**Gap between filled and empty levels and defect formation energy of point defects in crystals that contain oxygen**

The table lists the gap between filled and empty levels and defect formation energy of 12 point defects in crystals that contain oxygen. All values were calculated with PBEsol in GPAW.

| crystal | crystal structure | defect | gap between filled and empty levels (eV) | defect formation energy (eV) |
|---|---|---|---|---|
| Al2O3 | R-3 | O interstitial, cell of 41 atoms | 4.95 | 3.148 |
| LuPO4 | I4_1/amd | P-on-Lu antisite, cell of 36 atoms | 4.54 | 8.925 |
| ZrO2 | P4_2/nmc | O interstitial, cell of 25 atoms | 3.34 | 1.502 |
| ZrTiO4 | Pnc2 | Ti-on-Zr antisite, cell of 24 atoms | 2.87 | 1.412 |
| AlInO3 | R32 | In-on-Al antisite, cell of 40 atoms | 2.40 | 3.679 |
| MgZnGe2O6 | R3 | O vacancy (4-fold site), cell of 39 atoms | 2.36 | 4.714 |
| InBiO3 | R32 | Bi-on-In antisite, cell of 30 atoms | 1.88 | 0.887 |
| In2CdO4 | spinel | Na interstitial, cell of 29 atoms | 0.00 | 0.325 |
| TiSn3O8 | Cmmm | Sn vacancy (site 1 of 2), cell of 23 atoms | 0.00 | 11.777 |
| KNaTiO3 | C2/c | K vacancy, cell of 35 atoms | 0.00 | 4.048 |
| Lu2TaNbO8 | P2 | Nb-on-Lu antisite (site 2 of 2), cell of 24 atoms | 0.00 | 4.898 |
| HfGeSn2O8 | Immm | Sn vacancy, cell of 23 atoms | 0.00 | 11.578 |

Compare the defect formation energy with the gap between filled and empty levels. No clear pattern connects the two in this table.